Volume per atom and formation energy of crystals that contain silicon

In this exercise we look at 9 crystals that contain silicon. Their volume per atom and formation energy were calculated with PBEsol, using VASP, and are listed in the table.

<table>
<tr><th>crystal</th><th>volume per atom (Å³)</th><th>formation energy (eV/atom)</th></tr>
<tr><td>Cd2SiGeP4 (I-4)</td><td>21.554</td><td>-0.15</td></tr>
<tr><td>CdSiPbTe4 (R3m)</td><td>27.955</td><td>-0.09</td></tr>
<tr><td>SiSn2CO8 (Cmmm)</td><td>10.973</td><td>-1.43</td></tr>
<tr><td>Ba2Si3 (Imm2)</td><td>29.557</td><td>-0.32</td></tr>
<tr><td>SiSnC2O8 (Imm2)</td><td>11.505</td><td>-1.61</td></tr>
<tr><td>Zr3V2MoSi3 (Amm2)</td><td>16.212</td><td>-0.70</td></tr>
<tr><td>CeIr2Si2 (I4/mmm)</td><td>16.509</td><td>-1.06</td></tr>
<tr><td>HfSi3Ge3C (Pmm2)</td><td>19.287</td><td>0.10</td></tr>
<tr><td>SrEuSi4 (I-4m2)</td><td>20.823</td><td>-0.53</td></tr>
</table>

In most cases, a crystal with a larger volume per atom also has a higher formation energy. The tendency does not hold for Ba2Si3 and HfSi3Ge3C: Ba2Si3 has the larger volume per atom, 29.557 Å³ against 19.287 Å³, but a lower formation energy, -0.32 eV/atom against 0.10 eV/atom. Looking at the volume per atom column, the largest value belongs to Ba2Si3 (29.557 Å³) and the smallest to SiSn2CO8 (10.973 Å³). Averaged over the 3 crystals that contain carbon, the volume per atom is 13.922 Å³, compared with 22.102 Å³ for the rest.